## Mean nearest-neighbour distance and layer spacing in sheets that contain titanium, calculated values

The table lists the mean nearest-neighbour distance and layer spacing of 10 sheets that contain titanium, calculated with MACE-MPA-0+D3(BJ) in MACE 0.3.16.

| crystal | form | mean nearest-neighbour distance (Å) | layer spacing (Å) |
|---|---|---|---|
| Hf2TiSe3S3 | 2 layers | 2.523 | 5.841 |
| TiZnCl2O2 | 2 layers | 2.101 | 8.318 |
| TiS3 | 2 layers | 2.241 | 8.360 |
| TiBrN | 2 layers | 2.202 | 8.291 |
| Hf2TiS6 | 2 layers | 2.474 | 5.669 |
| TiS5 | 3 layers | 2.247 | 6.555 |
| Hf3TiSe7S | 2 layers | 2.566 | 5.953 |
| HfTiS4 | 2 layers | 2.455 | 5.688 |
| Ti2BrN2Cl | 2 layers | 2.176 | 8.089 |
| Hf4TiSnS12 | 2 layers | 2.505 | 5.608 |

Where the layer spacing is larger, the mean nearest-neighbour distance is usually smaller. Compared with Hf2TiS6, Hf3TiSe7S has the larger layer spacing (5.953 Å against 5.669 Å) and still the larger mean nearest-neighbour distance (2.566 Å against 2.474 Å). Of the crystals listed, Hf3TiSe7S has the largest mean nearest-neighbour distance, at 2.566 Å, and TiZnCl2O2 the smallest, at 2.101 Å.